**Substitution energy and maximum gap near the Fermi level for a set of point defects in crystals that contain tin**

This table contains substitution energy and maximum gap near the Fermi level of 8 point defects in crystals that contain tin. The values come from PBEsol calculations run in VASP.

| crystal | crystal structure | defect | substitution energy (eV) | max. gap near the Fermi level (eV) |
|---|---|---|---|---|
| MgSnO3 | R-3 | Ta-doped, cell of 40 atoms | -2.465 | 2.7 |
| Sn3PbO4 | – | Sb-doped, sheet, cell of 32 atoms | 1.620 | 2.6 |
| MgCdSiSnO6 | R3 | Sb-doped, cell of 40 atoms | 6.159 | 1.6 |
| GeSn3O8 | Immm | In-doped, cell of 24 atoms | 2.325 | 1.0 |
| SnO2 | P4_2/mnm | N-doped, −0.8% biaxial strain in the (001) plane, cell of 24 atoms | 4.592 | 0.8 |
| GeSnO4 | P-42_1m | Bi-doped, cell of 24 atoms | 2.986 | 0.4 |
| Si3SnC4 | P3m1 | N-doped, −1.5% biaxial strain in the (0001) plane, cell of 32 atoms | -0.270 | 0.3 |
| Sn2PbC3 | P3m1 | Al-doped, cell of 24 atoms | -0.578 | 0.2 |

Ta-doped MgSnO3 has the largest maximum gap near the Fermi level, at 2.7 eV. Al-doped Sn2PbC3 has the smallest, at 0.2 eV. In this table, maximum gap near the Fermi level and substitution energy appear unrelated.

Each defect is neutral, and the reference for its energy is the pure elements with which atoms are exchanged.